**Density, minimum optical phonon frequency, lattice parameter a and maximum zone-centre phonon frequency without LO shift computed for crystals of space group P-4m2 that contain platinum**

Table 1 gives calculated values of density, minimum optical phonon frequency, lattice parameter a and maximum zone-centre phonon frequency without LO shift for 10 crystals of space group P-4m2 that contain platinum. The calculations used MACE-MPA-0 and were run in MACE.

```
crystal,density (g/cm³),min. optical phonon at Γ (cm⁻¹),a (Å),"max. phonon at Γ, no LO shift (cm⁻¹)"
Fe3Co3PtW,12.2,87.9,3.625,218.0
FeCo3Ni3Pt,10.7,117.2,3.629,236.1
Fe4Ni7Pt5,13.0,61.5,3.717,242.7
TiFeNi3Pt3,13.3,91.9,3.781,236.6
FePd3Pt4,15.8,85.1,3.926,213.9
Mg2Co3Pt3C2,11.1,-68.3,3.963,577.5
Al2Co2CuPt,7.6,-46.5,4.190,369.7
Al2Ni2CuPt,7.6,-67.7,4.192,363.3
Ti2MnAl2FePt2,9.8,78.1,4.272,308.0
Al2CuPt2Ir,11.2,-83.0,4.433,303.2
```

Crystals with a larger lattice parameter a tend to have a lower minimum optical phonon frequency. One exception concerns Ti2MnAl2FePt2 and Mg2Co3Pt3C2. Of the two, Ti2MnAl2FePt2 has the larger lattice parameter a, at 4.272 Å compared with 3.963 Å. Its minimum optical phonon frequency of 78.1 cm⁻¹ is nevertheless higher than the -68.3 cm⁻¹ found for Mg2Co3Pt3C2. A further exception is FePd3Pt4, which has a larger lattice parameter a than Fe4Ni7Pt5 (3.926 Å against 3.717 Å). Its minimum optical phonon frequency, however, is higher, at 85.1 cm⁻¹ against 61.5 cm⁻¹. Of the crystals listed, Al2CuPt2Ir has the largest lattice parameter a, at 4.433 Å. The smallest lattice parameter a belongs to Fe3Co3PtW, at 3.625 Å. The table lists imaginary phonon frequencies as negative numbers. Any such value indicates that the structure is not stable as it stands. Calculations of this kind do not show whether all of these crystals can be made. Some of them exist only on paper.